For 19 crystals that contain carbon, the density, density of states near the Fermi level and mean nearest-neighbour distance listed here come from calculations with PBEsol, carried out in GPAW 26.7.0. The mean atomic mass shown alongside follows from the formula alone and is not a calculated result.

```
crystal       structure  density (g/cm³)  DOS within 0.2 eV of the Fermi level (states/eV per atom)  mean atomic mass (u)  mean nearest-neighbour distance (Å)
Au2C           P4_2/mnm             14.8                                                      0.745                   135                               2.1294
Hf4CN3            Pm-3m             13.7                                                      0.269                    96                               2.2673
Ta3NbC4            C2/m             12.9                                                      0.335                    85                               2.2177
Ta2SiC             R-3m             12.1                                                      0.644                   100                               2.3111
Hf5VC4            P-3m1             11.6                                                      0.320                    99                               2.2002
ZrTaC2             R-3m             10.5                                                      0.283                    74                               2.2537
GePb4C3            Amm2              9.1                                                      0.188                   117                               2.3488
GaCuC      half-Heusler              7.3                                                      0.041                    48                               2.2103
Zr3Nb3C4           P3m1              7.1                                                      0.608                    60                               2.1987
TiMoC2             Pmm2              6.7                                                      0.863                    42                               2.1599
Ge3C             P6_3mc              5.6                                                      0.174                    57                               2.1300
LiAgB2C2          P-3m1              5.1                                                      0.044                    27                               1.9032
LiMoC2             R-3m              5.1                                                      0.365                    32                               2.1374
NaAgB2C2          P-3m1              5.1                                                      0.107                    29                               1.9599
Ti4ZnSiC2         P-6m2              4.9                                                      0.486                    39                               2.2566
CaGa2C2            P2/m              4.6                                                      0.319                    41                               2.1265
Sc2C               R-3m              3.3                                                      0.818                    34                               2.2636
SiC                Fmmm              2.9                                                      0.338                    20                               1.7356
Si7C              P-4m2              2.5                                                      0.056                    26                               2.2137
```

GaCuC has the lowest density of states near the Fermi level in the table (0.041 states/eV per atom), and TiMoC2 the highest (0.863 states/eV per atom). Comparing the mean atomic mass with the density of states near the Fermi level reveals no obvious pattern among these crystals.

It is worth keeping in mind that such calculations do not reveal whether every one of these crystals can be synthesised. Some are known only as theoretical structures.